Table of change in volume per atom, distance to the site's neighbours and maximum atomic spin moment for point defects in crystals that contain copper

This table gives the change in volume per atom, distance to the site's neighbours and maximum atomic spin moment of 8 point defects in crystals that contain copper. All values were calculated with PBEsol using VASP 6.6.1.

```
crystal	crystal structure	defect	change in volume (%)	mean distance to neighbours (Å)	max. spin moment of an atom (μB)
CrCuS2	R3m	Pb-doped, cell of 28 atoms	3.99	2.782	2.752
CoCu2	I4/mmm	10% Fe	0.01	2.502	2.537
Co2Cu	P-3m1	4.17% Fe	0.23	2.497	2.484
AlCu	NiAs type	Mn-doped, cell of 36 atoms	-0.10	2.667	2.054
Co2NiCu2	P3m1	8.33% Li	-0.04	2.506	1.612
CoCu2Ag	Pmm2	25% Li	-2.87	2.571	1.511
Cu2ZnSnSe4	I-4	W-doped, cell of 40 atoms	-1.03	2.420	1.161
Cu	fcc	Co-doped, cell of 27 atoms	-0.36	2.505	0.351
```

In general, the maximum atomic spin moment is larger where the change in volume per atom is larger, though not in every case. The tendency does not hold for Co-doped Cu and CoCu2Ag with 25% Li. The change in volume per atom of Co-doped Cu is larger (−0.36 %, against −2.87 % for CoCu2Ag with 25% Li). Its maximum atomic spin moment is smaller (0.351 μB, against 1.511 μB).